# Crystals that contain copper compared by Fermi velocity and density of states near the Fermi level

We use SIESTA 5.4.2 to calculate, with BLYP, the Fermi velocity and density of states near the Fermi level of 11 crystals that contain copper. The table collects the results. PBEsol supplies the relaxed structures on which these calculations rest. The column of mean atomic mass needs no calculation. We read it off the formula.

```
crystal            mean atomic mass (u)  mean Fermi velocity (×10⁵ m/s)  DOS within 0.2 eV of the Fermi level (states/eV per atom)
Ti2CoCu (P4/mmm)                   54.6                            2.31                                                       1.29
Al2CuRu (P4/mmm)                   54.6                            6.78                                                       0.29
Al2CuAg (P-6m2)                    56.3                            8.67                                                       0.25
NiCu (R-3m)                        61.1                            3.46                                                       0.87
NbAlCu2 (Heusler)                  61.7                            2.92                                                       0.75
CoCu3 (Pmmm)                       62.4                            3.11                                                       0.83
NiCuTeSe (R3m)                     82.2                            5.34                                                       0.57
TiCu2Au (P4/mmm)                   93.0                            2.66                                                       0.76
NiCu2Pt (Cm)                       95.2                            2.78                                                       0.86
TaCu2Rh (P4/mmm)                  102.7                            2.89                                                       1.06
CuPt (R-3m)                       129.3                            8.01                                                       0.39
```

Of all entries, Al2CuAg shows the highest Fermi velocity (8.67 ×10⁵ m/s), while Ti2CoCu shows the lowest Fermi velocity (2.31 ×10⁵ m/s). The density of states near the Fermi level and the Fermi velocity mostly move in opposite directions in this table. The tendency fails for NiCu against TiCu2Au: the density of states near the Fermi level of NiCu is higher (0.87 states/eV per atom versus 0.76 states/eV per atom), and still its Fermi velocity is higher (3.46 ×10⁵ m/s versus 2.66 ×10⁵ m/s). Splitting the table, we find a mean Fermi velocity of 6.12 ×10⁵ m/s among the 3 crystals that contain aluminium and 3.82 ×10⁵ m/s among the remaining ones.